**Volume per atom, density and shortest interatomic distance of crystals with the fcc structure**

Below are r2SCAN values of volume per atom, density and shortest interatomic distance for 13 crystals with the fcc structure, obtained with the unnamed plane-wave code.

```
crystal  volume per atom (Å³)  density (g/cm³)  shortest distance (Å)
Pt                       15.3             21.2                   2.79
Au                       17.5             18.6                   2.92
Rh                       13.7             12.5                   2.69
Pd                       14.9             11.8                   2.77
Pb                       31.1             11.1                   3.53
Ag                       17.3             10.4                   2.90
Ni                       10.5              9.2                   2.46
Cu                       11.4              9.2                   2.53
Ce                       25.4              9.2                   3.30
Yb                       35.2              8.2                   3.68
Al                       15.9              2.8                   2.82
Sr                       56.7              2.6                   4.31
Ca                       43.2              1.5                   3.94
```

Among these crystals, Sr shows the largest shortest interatomic distance and Ni the smallest, with 4.31 Å and 2.46 Å. Sorted by shortest interatomic distance, the crystals fall in exactly the same order as sorted by volume per atom.